## Films with (101) faces compared by mean nearest-neighbour distance and surface energy

Here are 8 films with (101) faces with their mean nearest-neighbour distance and surface energy. The values come from MEAM calculations run in LAMMPS.

| crystal | crystal structure | film | mean nearest-neighbour distance (Å) | surface energy (J/m²) |
|---|---|---|---|---|
| TiAl(101) | P4/mmm | 9.2 Å | 2.791 | 1.5 |
| FePt(101) | P4/mmm | 10.9 Å | 2.613 | 2.3 |
| CoPt(101) | P4/mmm | 13.1 Å | 2.607 | 1.9 |
| NiPt(101) | P4/mmm | 4.3 Å | 2.572 | 1.7 |
| V8Pt(101) | I4/mmm | 8.6 Å | 2.514 | 2.7 |
| Ni2Pd(101) | I4/mmm | 10.3 Å | 2.498 | 1.8 |
| AlNi(101) | CsCl type | 12.2 Å | 2.490 | 1.7 |
| Al3Fe4(101) | I4/mmm | 8.7 Å | 2.488 | 2.0 |

In this set, knowing the mean nearest-neighbour distance doesn't tell you much about the surface energy. The 4 crystals that contain platinum have a mean surface energy of 2.1 J/m². The rest come to 1.8 J/m². Of all the crystals listed, V8Pt(101) has the highest surface energy and TiAl(101) the lowest surface energy: 2.7 J/m² and 1.5 J/m², respectively.